### A table of crystals that contain sulfur with their Young's modulus and elastic constant C13

The table below listed the Young's modulus and elastic constant C13 of 9 crystals that contain sulfur, all calculated with PET-OMAD-S+D3(BJ) in UPET 0.3.1.

| crystal | structure | Young's modulus (GPa) | C13 (GPa) |
|---|---|---|---|
| Sb2TeSeS | R3m | 55.1 | 30.9 |
| InAs3Se3S3 | R3m | 68.2 | 31.6 |
| Cd3Te2S | P3m1 | 38.7 | 36.1 |
| Zn5Te2Se2S | R3m | 69.0 | 38.7 |
| NaVSeS | P-6m2 | 129.5 | 40.4 |
| MgZn2SeS2 | P3m1 | 62.5 | 43.9 |
| Zn5TeS4 | R3m | 78.0 | 44.2 |
| Zn4SeS3 | P3m1 | 83.1 | 46.6 |
| GaBiSO6 | P312 | 190.7 | 103.6 |

Reading down the column, we found the highest elastic constant C13 for GaBiSO6 (103.6 GPa) and the lowest elastic constant C13 for Sb2TeSeS (30.9 GPa). On the whole, the elastic constant C13 was higher where the Young's modulus was higher. This did not hold for Zn5Te2Se2S and MgZn2SeS2. Although the Young's modulus was higher for Zn5Te2Se2S (69.0 GPa) than for MgZn2SeS2 (62.5 GPa), the elastic constant C13 of Zn5Te2Se2S (38.7 GPa) was lower than that of MgZn2SeS2 (43.9 GPa).